Electron affinity and band gap of sheets that contain fluorine

Calculated quantities: electron affinity and band gap. Set: 10 sheets that contain fluorine. Method: rev-vdW-DF2. Program: Quantum ESPRESSO.

```
crystal	form	electron affinity (eV)	band gap (eV)
SrBiS2F	single layer	4.557	0.85
PbIF	single layer	4.428	2.26
WO2F2	3 layers	6.377	2.57
PbBrF	2 layers	4.502	2.74
SnH4N2F2	2 layers	2.925	3.26
TlF	single layer	2.335	3.60
BaSnF4	single layer	1.753	4.02
ZrSnF6	2 layers	2.419	4.14
BaSn2PbF8	single layer	1.950	4.30
TlGeF3	single layer	2.097	4.36
```

Crystals with a larger band gap mostly have a smaller electron affinity. Compare TlGeF3 (band gap 4.36 eV, electron affinity 2.097 eV) with BaSnF4 (band gap 4.02 eV, electron affinity 1.753 eV). Here the crystal with the larger band gap has the larger electron affinity. Of the crystals in the table, 4 contain tin. Their mean band gap is 3.93 eV, compared with 2.73 eV for the others.